# C-axis product of resistivity and mean free path, formation energy, volume per atom and basal-plane Drude plasma energy of crystals of space group P-3m1 that contain germanium

For 7 crystals of space group P-3m1 that contain germanium, the c-axis product of resistivity and mean free path, formation energy, volume per atom and basal-plane Drude plasma energy were computed at the PBE level with VASP 6.6.1. The results are collected in the table.

```json
[
  {"crystal": "Ni2Ge3", "c-axis product of resistivity and mean free path (×10⁻¹⁶ Ω m²)": 7.9, "formation energy (eV/atom)": -0.08, "volume per atom (Å³)": 15.12, "basal-plane Drude plasma energy (eV)": 6.40},
  {"crystal": "Ru2Ge3", "c-axis product of resistivity and mean free path (×10⁻¹⁶ Ω m²)": 31.9, "formation energy (eV/atom)": -0.09, "volume per atom (Å³)": 16.09, "basal-plane Drude plasma energy (eV)": 4.82},
  {"crystal": "Pt2Ge3", "c-axis product of resistivity and mean free path (×10⁻¹⁶ Ω m²)": 12.5, "formation energy (eV/atom)": -0.24, "volume per atom (Å³)": 18.39, "basal-plane Drude plasma energy (eV)": 7.34},
  {"crystal": "YAl2Ge2", "c-axis product of resistivity and mean free path (×10⁻¹⁶ Ω m²)": 84.8, "formation energy (eV/atom)": -0.43, "volume per atom (Å³)": 21.03, "basal-plane Drude plasma energy (eV)": 5.54},
  {"crystal": "LaAl2Ge2", "c-axis product of resistivity and mean free path (×10⁻¹⁶ Ω m²)": 68.8, "formation energy (eV/atom)": -0.48, "volume per atom (Å³)": 22.80, "basal-plane Drude plasma energy (eV)": 5.05},
  {"crystal": "YCd2Ge2", "c-axis product of resistivity and mean free path (×10⁻¹⁶ Ω m²)": 15.4, "formation energy (eV/atom)": -0.31, "volume per atom (Å³)": 23.71, "basal-plane Drude plasma energy (eV)": 4.65},
  {"crystal": "YGe2Pb2", "c-axis product of resistivity and mean free path (×10⁻¹⁶ Ω m²)": 21.8, "formation energy (eV/atom)": -0.27, "volume per atom (Å³)": 28.97, "basal-plane Drude plasma energy (eV)": 3.97}
]
```

- Among the crystals listed, Pt2Ge3 has the highest basal-plane Drude plasma energy, at 7.34 eV, and YGe2Pb2 the lowest, at 3.97 eV.
- The basal-plane Drude plasma energy is mostly lower where the volume per atom is larger.
- An exception is formed by YAl2Ge2 and Ru2Ge3: the volume per atom of YAl2Ge2 (21.03 Å³) is larger than that of Ru2Ge3 (16.09 Å³), yet its basal-plane Drude plasma energy (5.54 eV) is higher than that of Ru2Ge3 (4.82 eV).
- For the 3 crystals that contain yttrium, the basal-plane Drude plasma energy averages 4.72 eV, whereas the remaining crystals average 5.90 eV.